## Table of maximum zone-centre phonon frequency without LO shift, transverse speed of sound, longitudinal speed of sound and elastic constant C12 for crystals of space group R-3m

This entry gives maximum zone-centre phonon frequency without LO shift, transverse speed of sound, longitudinal speed of sound and elastic constant C12 for 16 crystals of space group R-3m. The values come from PET-OMAD-S calculations in UPET.

| crystal | max. phonon at Γ, no LO shift (cm⁻¹) | transverse speed of sound (km/s) | longitudinal speed of sound (km/s) | C12 (GPa) |
|---|---|---|---|---|
| AgInTe2 | 124.32 | 1.635 | 3.3 | 38.0 |
| Ba2PCl | 217.67 | 1.950 | 3.5 | 19.4 |
| Pd5Pt3 | 239.09 | 1.809 | 4.4 | 194.7 |
| LiSbTe2 | 239.63 | 1.945 | 3.2 | 17.6 |
| Cu5Pt3 | 253.27 | 2.202 | 4.4 | 139.4 |
| Al2Cu5Ag | 275.09 | 1.894 | 4.6 | 97.1 |
| Li4AgCl5 | 395.32 | 2.404 | 4.4 | 21.5 |
| ZrTiN2 | 536.06 | 4.535 | 8.0 | 135.0 |
| Zr3Nb2N5 | 550.92 | 4.027 | 7.4 | 143.4 |
| Ti4MoN5 | 609.23 | 4.652 | 8.6 | 160.4 |
| YSc2In2N5 | 615.13 | 4.143 | 7.1 | 106.6 |
| YSc6N7 | 650.00 | 5.798 | 9.3 | 93.0 |
| Nb2V2WC5 | 694.28 | 4.136 | 7.5 | 182.8 |
| VMoC2 | 703.58 | 4.493 | 8.2 | 194.9 |
| Sr2HN | 715.47 | 3.377 | 5.1 | 25.7 |
| ZrZnH6 | 1238.10 | 2.511 | 5.2 | 60.0 |

For maximum zone-centre phonon frequency without LO shift, the top value is 1238.10 cm⁻¹, for ZrZnH6. The bottom value is 124.32 cm⁻¹, for AgInTe2. There is a tendency here. Crystals with a higher longitudinal speed of sound usually have a higher maximum zone-centre phonon frequency without LO shift. An example that breaks the trend is Ti4MoN5, whose longitudinal speed of sound of 8.6 km/s is higher than the 5.2 km/s of ZrZnH6, but whose maximum zone-centre phonon frequency without LO shift of 609.23 cm⁻¹ is lower than the 1238.10 cm⁻¹ of ZrZnH6. Compare Sr2HN with ZrZnH6. Longitudinal speed of sound: 5.1 km/s and 5.2 km/s, nearly the same. Maximum zone-centre phonon frequency without LO shift: 715.47 cm⁻¹ and 1238.10 cm⁻¹, clearly different. Crystals that contain zirconium number 3. On average their maximum zone-centre phonon frequency without LO shift is 775.03 cm⁻¹. For the remaining crystals it is 440.93 cm⁻¹.